## Table of maximum atomic spin moment and distance to the site's neighbours for point defects in crystals that contain bromine

This page collects the calculated maximum atomic spin moment and distance to the site's neighbours of 9 point defects in crystals that contain bromine, obtained with PBEsol in GPAW 26.7.0.

| crystal | crystal structure | defect | max. spin moment of an atom (μB) | mean distance to neighbours (Å) |
|---|---|---|---|---|
| Cs2BrCl | P4/mmm | 12.5% S, +1.2% biaxial strain in the (001) plane | 0.4 | 3.868 |
| Cs2IBr | I4/mmm | Se-doped, −0.8% biaxial strain in the (001) plane, cell of 32 atoms | 0.3 | 3.803 |
| CsRbIBr | P4/mmm | 25% Te | 0.3 | 3.654 |
| Li2BrCl | Imma | S-doped, cell of 32 atoms | 0.4 | 2.607 |
| FeBr2 | – | 8.33% Cu, sheet | 3.4 | 2.588 |
| K2PdBr4 | P4/mmm | 25% Cu | 0.4 | 2.414 |
| VBrO | – | 25% Cl, sheet | 2.1 | 2.383 |
| BiBrO | – | Pb-doped, sheet, cell of 24 atoms | 0.2 | 2.380 |
| CsBrF4 | Immm | Se-doped, cell of 24 atoms | 0.3 | 1.908 |

Cs2BrCl with 12.5% S has the largest distance to the site's neighbours in the table, 3.868 Å, and Se-doped CsBrF4 the smallest distance to the site's neighbours, 1.908 Å. The distance to the site's neighbours says little about the maximum atomic spin moment in this set of crystals.